Below are basal-plane lattice thermal conductivity at 300 K and minimum direct gap of 9 crystals of space group R-3m. All values were calculated with r2SCAN in the unnamed code.

```
crystal     basal-plane lattice thermal conductivity at 300 K (W/(m K))  minimum direct gap (eV)
MgHfN2                                                            22.36                    2.767
SnPb6Te7                                                           0.78                    0.902
Al4GaN5                                                           26.54                    4.900
Zr3Ge3N8                                                           5.09                    1.924
Sc2AlIn2N5                                                         8.64                    2.355
HfGe5N8                                                           10.63                    1.386
Mg3ZnSi2O8                                                        14.06                    4.563
Mg2GaIn3O8                                                        17.07                    2.671
Sc4GaN5                                                           12.31                    1.731
```

The minimum direct gap of Al4GaN5, 4.900 eV, is the largest in the table. That of SnPb6Te7, 0.902 eV, is the smallest. Crystals with a larger minimum direct gap mostly have a higher basal-plane lattice thermal conductivity at 300 K, with some exceptions. Compare Zr3Ge3N8 and HfGe5N8. Zr3Ge3N8 has a larger minimum direct gap (1.924 eV vs 1.386 eV), but its basal-plane lattice thermal conductivity at 300 K is lower: 5.09 W/(m K) vs 10.63 W/(m K).